The table below lists the mean nearest-neighbour distance, Debye temperature and longitudinal speed of sound of 7 crystals of space group Cc, calculated with PET-MAD-S 1.6 in UPET.

```
crystal         mean nearest-neighbour distance (Å)  elastic Debye temperature (K)  longitudinal speed of sound (km/s)
GaCuTeS                                       2.369                          275.4                               4.381
NaHgAsS3                                      2.386                          192.1                               3.018
Si2Ge3Sn                                      2.435                          340.1                               5.121
ZrTi3Si4                                      2.488                          589.5                               7.481
MgCd2TeS2                                     2.551                          214.4                               4.030
BaSeS                                         2.588                          178.1                               3.401
AlGa2Cd3Bi3Te3                                2.744                          179.5                               3.229
```

The Debye temperature and the longitudinal speed of sound tend to rise together: where the Debye temperature is higher, the longitudinal speed of sound is mostly higher too. The comparison of NaHgAsS3 with BaSeS departs from the trend: the Debye temperature is 192.1 K for NaHgAsS3 and 178.1 K for BaSeS, but the longitudinal speed of sound is 3.018 km/s and 3.401 km/s, so NaHgAsS3 has the lower value. Among these crystals, ZrTi3Si4 has the highest longitudinal speed of sound, at 7.481 km/s, and NaHgAsS3 the lowest, at 3.018 km/s. Averaged over the 4 crystals that contain sulfur, the longitudinal speed of sound is 3.708 km/s. For the remaining crystals the mean is 5.277 km/s.